Below are 13 crystals that contain tellurium, each with its band gap and density as calculated with r2SCAN in VASP 6.6.1.

```
crystal      structure  band gap (eV)  density (g/cm³)
SnPb2TeSe2      I4/mmm           0.00             7.45
MgSn2PbTe4        Imma           0.00             6.42
ZnCu2GeTe4       I-42m           0.00             5.92
Sn5Te2Se3         R-3m           0.00             6.18
NiTe               R3m           0.00             8.09
Bi2SbTe3         P-3m1           0.00             7.85
Sn2BiSb3Te8         Pm           0.00             6.59
ZnCd3Te4         Pm-3m           0.00             6.98
ZnTeO4            P2/c           1.45             6.37
GeTe         NiAs type           0.00             6.10
Sn4PbTe4Se      I4/mmm           0.00             6.65
Cu3SbTe2S2          C2           0.00             5.62
ZnCdTe2           R-3m           0.00             6.97
```

The density ranges from 5.62 g/cm³ for Cu3SbTe2S2 up to 8.09 g/cm³ for NiTe. In this table the band gap and the density show no clear relation.

A calculation of this kind does not settle whether each crystal can be made. Several may exist only on paper.